## Calculated gap between filled and empty levels and distance to the site's neighbours of point defects in crystals that contain lithium

This table gathers calculated values of the gap between filled and empty levels and distance to the site's neighbours for 10 point defects in crystals that contain lithium. All of them come from PBEsol calculations run in the unnamed code.

```
crystal     crystal structure                                                              defect  gap between filled and empty levels (eV)  mean distance to neighbours (Å)
Li2PNO2                Cmc2_1                                          Si-doped, cell of 36 atoms                                      0.02                            1.678
LiGe2N3                Cmc2_1                                           C-doped, cell of 36 atoms                                      0.58                            1.875
LiAuF6                    R-3                                          Cd-doped, cell of 32 atoms                                      0.00                            2.061
Li2NbBiO6                 R-3                                                            14.3% Sn                                      0.00                            2.067
Li2ScInO4               I-4m2                                          Zn-doped, cell of 32 atoms                                      0.00                            2.122
LiO                  P6_3/mmc                                          Na-doped, cell of 72 atoms                                      2.18                            2.241
LiTaO3                    R3c                                          Cu-doped, cell of 70 atoms                                      1.72                            2.407
NaLiAl2O4                C2/m                                          Ba-doped, cell of 32 atoms                                      0.00                            2.563
Li3P                 P6_3/mmc  As-doped, +2% biaxial strain in the (0001) plane, cell of 72 atoms                                      0.72                            2.686
NaLiAg2Cl4               Pmm2                                          Ca-doped, cell of 32 atoms                                      0.00                            2.727
```

In this table, distance to the site's neighbours and gap between filled and empty levels show no clear relation to each other.